Poisson's ratio, longitudinal speed of sound, bulk modulus and shear modulus of crystals that contain iodine

For 14 crystals that contain iodine, we calculated Poisson's ratio, longitudinal speed of sound, bulk modulus and shear modulus with PET-OMAD-S in UPET. The results are in the table.

```
crystal	Poisson's ratio	longitudinal speed of sound (km/s)	bulk modulus (GPa)	shear modulus (GPa)
CsI (CsCl type)	0.226	2.203	12	8.13
CsRb2I3 (P-3m1)	0.242	2.248	12	7.61
InAgI2 (I4/mcm)	0.348	2.260	22	7.53
Rb3LiI4 (Pm-3m)	0.294	2.337	12	5.75
CsK3I4 (Pm-3m)	0.317	2.350	12	4.95
Cs3KI2Cl2 (I4/mmm)	0.312	2.481	13	5.67
K3LiI4 (Pm-3m)	0.297	2.580	14	6.38
Ag2ICl (P3m1)	0.443	2.670	33	3.90
SrI2 (fluorite)	0.340	2.686	22	8.06
CsCdIBr2 (P4/mmm)	0.288	3.015	27	13.45
Cu4I3Cl (P-43m)	0.354	3.539	50	16.18
SrCaSbI (Pmmm)	0.261	3.546	32	18.43
Ca6As2PI3 (C2/m)	0.235	3.901	31	19.91
Ti2IN (P-6m2)	0.234	6.027	128	82.87
```

A higher bulk modulus tends to go with a higher longitudinal speed of sound. Not all crystals follow this. InAgI2 has a higher bulk modulus than Cs3KI2Cl2, 22 GPa against 13 GPa. Its longitudinal speed of sound, 2.260 km/s, is still lower than the 2.481 km/s of Cs3KI2Cl2. This also happens for Ag2ICl and CsCdIBr2. Ag2ICl has the higher bulk modulus, 33 GPa compared with 27 GPa. Still, the longitudinal speed of sound of Ag2ICl is lower, 2.670 km/s compared with 3.015 km/s. In longitudinal speed of sound, CsI sits at the bottom with 2.203 km/s. Ti2IN sits at the top with 6.027 km/s.